## Table of formation energy, mean nearest-neighbour distance and density for crystals that contain sulfur

For 7 crystals that contain sulfur, the table shows the formation energy, mean nearest-neighbour distance and density. These were obtained from SevenNet-l3i5 calculations in SevenNet. The mean atomic mass in the table was not calculated. It is taken from the formula.

```
crystal             formation energy (eV/atom)  mean nearest-neighbour distance (Å)  mean atomic mass (u)  density (g/cm³)
ZnSO4 (I-4)                            −1.4299                                1.569                 26.91             2.80
LiInS2 (P3m1)                          −0.6776                                2.446                 46.47             3.22
LaAlGa2S6 (P4/mmm)                     −0.5256                                2.579                 49.77             3.89
Cd2SeS (P4/nmm)                        −0.4896                                2.732                 83.96             6.23
Zn3SnS4 (Cmmm)                         −0.4445                                2.581                 55.39             4.96
Cd2Sn2TeS3 (Pmmm)                      −0.3916                                2.834                 85.75             5.81
Hg4SeS3 (C2/m)                          0.0141                                2.767                122.19             9.04
```

In most cases, a higher density goes with a higher mean atomic mass. Cd2SeS and Cd2Sn2TeS3 go against this tendency. The density of Cd2SeS is higher, 6.23 g/cm³ against 5.81 g/cm³. Yet its mean atomic mass is lower, 83.96 u against 85.75 u. Density is mean atomic mass divided by volume per atom. The atoms of Cd2Sn2TeS3 are heavier than those of Cd2SeS. But the volume per atom is 24.5 Å³ against 22.4 Å³. This is why Cd2Sn2TeS3 is less dense.